Calculated defect formation energy, maximum shift of a host atom, outward shift of the neighbours and gap between filled and empty levels of selenium vacancies in crystals that contain sulfur

In this experiment the defect formation energy, maximum shift of a host atom, outward shift of the neighbours and gap between filled and empty levels of 15 selenium vacancies in crystals that contain sulfur were computed with LDA, and CP2K 2026.2 was used for all runs. The table collects the results.

```
crystal	crystal structure	defect	defect formation energy (eV)	max. shift of a host atom (Å)	mean outward shift of neighbours (Å)	gap between filled and empty levels (eV)
Sn2SeS3	P3m1	Se vacancy, cell of 23 atoms	1.436	0.51	0.01	0.00
Mo4Te4Se3S	Pm	Se vacancy (site 3 of 3), cell of 23 atoms	3.457	0.07	-0.02	0.00
TiSnSeS3	P3m1	Se vacancy, cell of 23 atoms	1.099	0.46	-0.04	0.00
Pb2SeS	R-3m	Se vacancy, cell of 27 atoms	2.245	0.10	-0.09	0.30
Sb2TeSeS	R3m	Se vacancy, cell of 34 atoms	1.660	0.24	-0.12	0.09
Ga4TeSeS2	R3m	Se vacancy, cell of 31 atoms	2.938	0.16	-0.15	0.00
Hg2SeS	P-4m2	Se vacancy, cell of 31 atoms	1.760	0.84	-0.19	0.36
Ga2SeS	P6_3mc	Se vacancy, −1.5% biaxial strain in the (0001) plane, cell of 31 atoms	2.603	0.21	-0.20	0.39
Zn2SeS	P-4m2	Se vacancy, cell of 31 atoms	3.615	0.67	-0.23	1.94
Ge3TeSeS	Cm	Se vacancy, cell of 23 atoms	2.624	0.56	-0.23	0.19
In4TeSe2S	P3m1	Se vacancy (site 1 of 2), cell of 31 atoms	2.495	0.24	-0.24	0.24
Cd6Se5S	Cm	Se vacancy (site 5 of 5), cell of 23 atoms	2.639	0.84	-0.26	0.95
GaIn3Se3S	P3m1	Se vacancy (site 1 of 3), cell of 31 atoms	2.080	0.28	-0.27	0.44
Zn3SeS2	P3m1	Se vacancy (site 2 of 2), cell of 35 atoms	3.392	0.58	-0.46	1.35
ZnCd2SeS2	I-4m2	Se vacancy, cell of 29 atoms	2.269	0.54	-0.54	1.12
```

The 3 crystals that contain zinc have a mean gap between filled and empty levels of 1.47 eV, the others one of 0.25 eV. The gap between filled and empty levels and the outward shift of the neighbours move mostly in opposite directions: a larger gap between filled and empty levels usually goes with a smaller outward shift of the neighbours. The Se vacancy in Zn2SeS and the Se vacancy in GaIn3Se3S go against this tendency: the Se vacancy in Zn2SeS has the larger gap between filled and empty levels (1.94 eV against 0.44 eV), yet its outward shift of the neighbours is larger, −0.23 Å against −0.27 Å. The energies listed are for neutral defects, where atoms are exchanged with the pure elements.